Data for crystals of space group P4mm: formation energy and mean nearest-neighbour distance

The table below lists the formation energy and mean nearest-neighbour distance of 14 crystals of space group P4mm, as calculated with PET-OMAD-S in UPET 0.3.1.

| crystal | formation energy (eV/atom) | mean nearest-neighbour distance (Å) |
|---|---|---|
| MgVOs2C4 | 0.67 | 1.7213 |
| MgTaOs2C4 | 0.56 | 1.7510 |
| Ca2Li2SbAs | -0.70 | 2.6515 |
| InAuSn2 | -0.06 | 3.0542 |
| Ti2CuAg | -0.10 | 2.6615 |
| BaMg2AsP | -0.84 | 2.6755 |
| Ti2CuAu | -0.33 | 2.6578 |
| KNaAl2Ge2 | -0.20 | 2.8086 |
| MgCu | -0.04 | 2.6202 |
| NaTi2PC | -0.42 | 2.2380 |
| CdCu | 0.03 | 2.6354 |
| NaSr2CBr | -0.22 | 2.7103 |
| ZrTaV2Ge2 | -0.59 | 2.5947 |
| Ga3Cu3Sn2 | 0.07 | 2.6926 |

The values of the mean nearest-neighbour distance and of the formation energy show no evident relation to each other in this table.